**Table of density, lattice parameter a, minimum optical phonon frequency and maximum zone-centre phonon frequency without LO shift for crystals with the Heusler structure**

Calculated values only: density, lattice parameter a, minimum optical phonon frequency and maximum zone-centre phonon frequency without LO shift of 16 crystals with the Heusler structure, obtained with UPET 0.3.1 at the PET-OMat-S level.

\begin{tabular}{lrrrr}
\hline
crystal & density (g/cm³) & a (Å) & min. optical phonon at Γ (cm⁻¹) & max. phonon at Γ, no LO shift (cm⁻¹) \\
\hline
Li2CuSn & 5.3 & 6.28 & 71.8 & 368.91 \\
MgCu2Ge & 6.4 & 6.15 & 94.6 & 257.21 \\
LiGa2Ru & 7.4 & 6.07 & 154.4 & 385.24 \\
TiAl2Pt & 8.1 & 6.24 & 128.9 & 317.42 \\
AlCo2Ru & 8.2 & 5.84 & 194.4 & 306.45 \\
AlGaRu2 & 9.0 & 6.03 & 144.1 & 302.96 \\
FeNi2Sb & 9.1 & 6.00 & 121.1 & 187.35 \\
Ni2CuAg & 9.4 & 5.89 & 162.7 & 232.74 \\
AlCu2Au & 10.4 & 6.08 & 145.3 & 224.52 \\
CuAgPd2 & 10.5 & 6.24 & 134.9 & 191.60 \\
Ti2RuRe & 10.7 & 6.20 & 169.1 & 282.60 \\
AlRu2W & 11.9 & 6.12 & 149.3 & 293.47 \\
FeCo2Pt & 12.1 & 5.86 & 159.6 & 192.34 \\
Ta2InMo & 13.0 & 6.63 & 85.2 & 191.50 \\
Ta2CoMo & 13.7 & 6.31 & 144.8 & 229.08 \\
MnPt2Sn & 14.0 & 6.45 & 47.5 & 166.28 \\
\hline
\end{tabular}

At 385.24 cm⁻¹, the maximum zone-centre phonon frequency without LO shift of LiGa2Ru is the highest in the set, while MnPt2Sn sits at the bottom with 166.28 cm⁻¹. A higher density tends to come with a lower maximum zone-centre phonon frequency without LO shift in this set. AlRu2W and FeNi2Sb go against this: AlRu2W has the higher density (11.9 g/cm³ against 9.1 g/cm³), yet its maximum zone-centre phonon frequency without LO shift is higher, 293.47 cm⁻¹ against 187.35 cm⁻¹. Likewise for AlCo2Ru against MgCu2Ge: the density of AlCo2Ru is higher, 8.2 g/cm³ against 6.4 g/cm³, yet its maximum zone-centre phonon frequency without LO shift is higher, 306.45 cm⁻¹ against 257.21 cm⁻¹. Similar density, different maximum zone-centre phonon frequency without LO shift: AlGaRu2 has 9.0 g/cm³ and 302.96 cm⁻¹, FeNi2Sb has 9.1 g/cm³ and 187.35 cm⁻¹.